For 6 films that contain selenium, the electron affinity, ionisation energy and band gap were calculated in VASP with PBEsol+D3(BJ), and the table collects the results. The geometries used here came from an earlier relaxation with PBEsol.

| crystal | crystal structure | film | electron affinity (eV) | ionisation energy (eV) | band gap (eV) |
|---|---|---|---|---|---|
| MgZnSe2(11-20) | R3m | 10.2 Å | 3.755 | 5.89 | 2.1 |
| CdSe(10-10) | wurtzite | 14.9 Å | 4.669 | 5.68 | 1.0 |
| Sb4Te3Se3(010) | C2/m | 4.1 Å | 3.748 | 5.06 | 1.3 |
| BaSeS3(001) | P2_1/m | 13.6 Å | 3.907 | 4.92 | 1.0 |
| Na2Li2TeSe(11-20) | R3m | 11.8 Å | 2.369 | 4.60 | 2.2 |
| K4TeSe(11-20) | R-3m | 5.6 Å | 1.700 | 3.61 | 1.9 |

Although MgZnSe2(11-20) and Sb4Te3Se3(010) were nearly equal in electron affinity (3.755 eV, 3.748 eV), the band gap was 2.1 eV for MgZnSe2(11-20) and 1.3 eV for Sb4Te3Se3(010). Where the electron affinity was larger, the band gap was usually smaller. This did not hold for MgZnSe2(11-20) and Sb4Te3Se3(010). MgZnSe2(11-20) had a larger electron affinity (3.755 eV, against 3.748 eV for Sb4Te3Se3(010)), and yet its band gap was larger: 2.1 eV against 1.3 eV.